For 14 films with (111) faces, the density of states near the Fermi level and mean nearest-neighbour distance were calculated with PBE using Quantum ESPRESSO 7.5, and the results are collected in the table below.

```
crystal         crystal structure                     film  DOS within 0.2 eV of the Fermi level (states/eV per atom)  mean nearest-neighbour distance (Å)
CoSi2(111)                      –  12 Å, Si at the surface                                                        0.5                               2.3021
Ni(111)                       fcc                    8.1 Å                                                        1.8                               2.4664
Nb2Ni3Ir3(111)                  –   9 Å, Ni at the surface                                                        0.8                               2.5400
Cu(111)                       fcc                   12.6 Å                                                        0.3                               2.5577
Mo(111)                       bcc                    8.2 Å                                                        0.8                               2.5792
NbIr3(111)             Cu3Au type                    4.5 Å                                                        1.3                               2.6131
Nb2Rh3Ir3(111)                  –   9 Å, Rh at the surface                                                        0.9                               2.6376
Ti(111)                       fcc                    9.5 Å                                                        2.0                               2.7656
Au(111)                       bcc                   12.4 Å                                                        0.3                               2.7701
Pt(111)                       fcc                   16.0 Å                                                        2.0                               2.7983
In2Au(111)           antifluorite                    3.9 Å                                                        0.5                               2.8373
Ti3Sn(111)             Cu3Au type                    7.2 Å                                                        1.7                               2.8561
Ag(111)                       fcc                   12.0 Å                                                        0.3                               2.9341
La3Ga(111)             Cu3Au type                   14.3 Å                                                        1.3                               3.3240
```

The mean nearest-neighbour distance ranges from 2.3021 Å for CoSi2(111) up to 3.3240 Å for La3Ga(111). In this table the density of states near the Fermi level and the mean nearest-neighbour distance vary without any obvious connection to one another.